Mean nearest-neighbour distance, effective electron mass, band gap and formation energy computed for crystals that contain boron

Below you will find 10 crystals that contain boron, each with its mean nearest-neighbour distance, effective electron mass, band gap and formation energy as calculated in VASP with PBEsol.

| crystal | structure | mean nearest-neighbour distance (Å) | electron mass (mₑ) | band gap (eV) | formation energy (eV/atom) |
|---|---|---|---|---|---|
| B3Sb2As | Imm2 | 2.1360 | 0.30 | 0.611 | 0.271 |
| B7P2N5 | I-4m2 | 1.6528 | 0.81 | 0.483 | -0.704 |
| Rb2KTa3B2O12 | Amm2 | 1.8496 | 0.54 | 2.643 | -2.709 |
| VCd2BO6 | R3 | 1.6816 | 1.07 | 2.120 | -1.830 |
| Al5B2P7 | Imm2 | 2.1780 | 0.34 | 0.762 | -0.376 |
| Al3B2P5 | R3m | 2.1306 | 0.35 | 0.675 | -0.240 |
| NaBBr4 | Cmcm | 2.1799 | 0.38 | 4.189 | -0.972 |
| NaLi3B4O8 | P1 | 1.5176 | 0.62 | 4.839 | -2.387 |
| LuScB2S6 | R-3 | 1.9741 | 0.92 | 1.563 | -1.117 |
| In5B3N8 | Cmm2 | 1.8505 | 0.11 | 0.407 | -0.029 |

There is a tendency for a higher formation energy to go with a smaller effective electron mass. It is a tendency, not a strict rule. An example that does not fit is LuScB2S6, whose formation energy of -1.117 eV/atom is higher than the -2.709 eV/atom of Rb2KTa3B2O12, while its effective electron mass, at 0.92 mₑ, is larger than the 0.54 mₑ of Rb2KTa3B2O12.

Among the 3 crystals that contain oxygen, the effective electron mass averages 0.74 mₑ, while the other crystals average 0.46 mₑ. VCd2BO6 has the largest effective electron mass in the table, at 1.07 mₑ. The smallest effective electron mass belongs to In5B3N8, at 0.11 mₑ.

These calculations say nothing about whether every one of these crystals can be synthesised, and some exist only on paper.